Listed below are 6 crystals of space group C2/m that contain fluorine together with their mean nearest-neighbour distance, lattice parameter c and density, as obtained from calculations with rev-vdW-DF2 in VASP 6.6.1. The mean atomic mass is obtained from the formula of each compound and is therefore not an outcome of the calculations.

| crystal | mean nearest-neighbour distance (Å) | c (Å) | density (g/cm³) | mean atomic mass (u) |
|---|---|---|---|---|
| SnH4N2F2 | 1.32 | 5.03 | 3.68 | 21 |
| Co2OF2 | 1.89 | 5.03 | 4.01 | 34 |
| Cu2OF2 | 1.89 | 5.40 | 5.13 | 36 |
| Ge2OF2 | 1.94 | 4.86 | 4.08 | 40 |
| Sn2OF2 | 2.14 | 5.18 | 5.18 | 58 |
| Pb2OF2 | 2.25 | 5.59 | 7.62 | 94 |

The largest mean nearest-neighbour distance in the table belongs to Pb2OF2 (2.25 Å), whereas the smallest mean nearest-neighbour distance is found for SnH4N2F2 (1.32 Å). The data suggest that mean nearest-neighbour distance and mean atomic mass are linked, in the sense that a higher mean atomic mass is mostly found together with a larger mean nearest-neighbour distance. Descending one group of the periodic table in the series Ge2OF2 1.94 Å, Sn2OF2 2.14 Å, Pb2OF2 2.25 Å, the mean nearest-neighbour distance increases at every step.